Values of bulk modulus, elastic constant C13 and minimum optical phonon frequency for a set of crystals of two elements

Here we have 14 crystals of two elements. For each one the table gives the bulk modulus, elastic constant C13 and minimum optical phonon frequency. These are calculated values, from PBEsol runs in Quantum ESPRESSO.

```
crystal  structure  bulk modulus (GPa)  C13 (GPa)  min. optical phonon at Γ (cm⁻¹)
NiRu        P4/mmm                 289      230.9                            187.6
TaAu        P4/mmm                 220      186.8                            108.5
Ta2C     CdI2 type                 273      149.9                            129.8
TaC        WC type                 311      149.7                            506.9
Al3Mo2      I4/mmm                 153      114.6                            144.4
PdS       P4_2/mmc                 116      113.7                            110.7
SiGe3        P-4m2                  75       48.5                             81.7
La2Se3       P-3m1                  52       47.3                             67.8
NaAu2       P6/mmm                  85       40.1                             23.2
LaCl3       P6_3/m                  36       30.3                             83.0
BeTe      wurtzite                  61       23.9                             65.5
SiSe2     P4_12_12                  22       15.4                             38.3
SiSe2       P3_221                  28        9.3                             32.5
Li3P      P6_3/mmc                  41        3.6                            128.6
```

The minimum optical phonon frequency and the bulk modulus tend to rise together in this table. A crystal with a higher minimum optical phonon frequency will most often have a higher bulk modulus. A few may break the pattern. Here is a case that breaks the rule. LaCl3 has a minimum optical phonon frequency of 83.0 cm⁻¹, NaAu2 one of 23.2 cm⁻¹. So the minimum optical phonon frequency is higher for LaCl3. Its bulk modulus is 36 GPa, though, and that is lower than 85 GPa for NaAu2. The minimum optical phonon frequency of Ta2C is 129.8 cm⁻¹. That of Li3P is 128.6 cm⁻¹, almost the same. The bulk modulus values are 273 GPa and 41 GPa. These differ clearly.